Below are the work function and mean nearest-neighbour distance of 8 films that contain silicon, obtained from WC calculations in SIESTA 5.4.2.

| crystal | crystal structure | film | work function (eV) | mean nearest-neighbour distance (Å) |
|---|---|---|---|---|
| Nb3Si3GeAs2(100) | – | 10 Å, Ge at the surface | 4.330 | 2.5768 |
| SrSi2(001) | P4_332 | 4.9 Å | 3.134 | 2.6250 |
| TiSi(100) | Cmmm | 7.3 Å | 3.692 | 2.6229 |
| PdSi(001) | Pnma | 6.2 Å | 4.499 | 2.4287 |
| PdPtSiGe(100) | Pmn2_1 | 5.4 Å | 4.614 | 2.4259 |
| CoNiSi2(010) | Pmn2_1 | 10.3 Å | 4.828 | 2.2731 |
| Nb3GaSi3As2(100) | – | 10 Å, Ga at the surface | 4.244 | 2.5816 |
| Pt2Si(010) | Pnma | 7.3 Å | 4.889 | 2.4217 |

Crystals with a larger work function tend to have a smaller mean nearest-neighbour distance. Compared with CoNiSi2(010), Pt2Si(010) has a larger work function (4.889 eV against 4.828 eV) but a larger mean nearest-neighbour distance (2.4217 Å against 2.2731 Å), contrary to the trend. SrSi2(001) has the largest mean nearest-neighbour distance in the table, at 2.6250 Å, and CoNiSi2(010) the smallest, at 2.2731 Å.